For 10 crystals of space group P-4m2 that contain tellurium, the lattice parameter a and effective hole mass were calculated with r2SCAN using VASP, and the results are collected in the following table.

| crystal | a (Å) | hole mass (mₑ) |
|---|---|---|
| Cd2TeS | 4.42 | 0.246 |
| Zn4Te3Se | 4.25 | 0.247 |
| MgZn2CdTe4 | 4.45 | 0.280 |
| AlAgTe2 | 4.32 | 0.290 |
| MgCdTe2 | 4.61 | 0.338 |
| KIn3Sb2Te2 | 4.62 | 0.510 |
| Mg4Te3Se | 4.49 | 0.521 |
| MgZn2PbTe4 | 4.48 | 0.703 |
| Y3AgAs2Te2 | 5.17 | 0.951 |
| Sc3AgAs2Te2 | 4.85 | 1.358 |

Among these crystals, the largest lattice parameter a belongs to Y3AgAs2Te2 (5.17 Å) and the smallest lattice parameter a to Zn4Te3Se (4.25 Å). Where the effective hole mass is larger, the lattice parameter a is mostly larger too.

An exception to the tendency is found in MgZn2PbTe4 and MgCdTe2, where the effective hole mass is larger for MgZn2PbTe4 (0.703 mₑ versus 0.338 mₑ) while the lattice parameter a of MgZn2PbTe4 is smaller (4.48 Å versus 4.61 Å). Averaged over the 3 crystals that contain silver, the lattice parameter a is 4.78 Å. For the remaining crystals the mean is 4.47 Å.